The following table reports calculated lattice parameter b and mean nearest-neighbour distance for 13 crystals of space group P-1 that contain oxygen, obtained with PBEsol in GPAW 26.7.0.

| crystal | b (Å) | mean nearest-neighbour distance (Å) |
|---|---|---|
| SrV2P4O14 | 7.1456 | 1.62 |
| SrCaMg2O8 | 5.1601 | 1.72 |
| TiSnSe4O12 | 6.7304 | 1.75 |
| TaVO5 | 5.4014 | 1.80 |
| BaCdAs2O7 | 7.3252 | 1.84 |
| SiGe2SnO8 | 5.3108 | 1.85 |
| VCdBiO6 | 6.8838 | 1.89 |
| Hf2SiSnO8 | 5.5233 | 1.91 |
| HfTiGe2O8 | 5.4254 | 1.92 |
| Ag4TeO5 | 6.2511 | 2.05 |
| Na4TiO4 | 5.7541 | 2.05 |
| ZrHfSn2O8 | 5.7692 | 2.07 |
| Na4TeO5 | 5.7349 | 2.09 |

Values of the mean nearest-neighbour distance span the interval between 1.62 Å, found for SrV2P4O14, and 2.09 Å, found for Na4TeO5. The mean nearest-neighbour distance and the lattice parameter b vary largely independently of one another in the present data. A comparison of BaCdAs2O7 and SiGe2SnO8 reveals a clear difference in lattice parameter b (7.3252 Å and 5.3108 Å) despite nearly equal values of the mean nearest-neighbour distance (1.84 Å and 1.85 Å).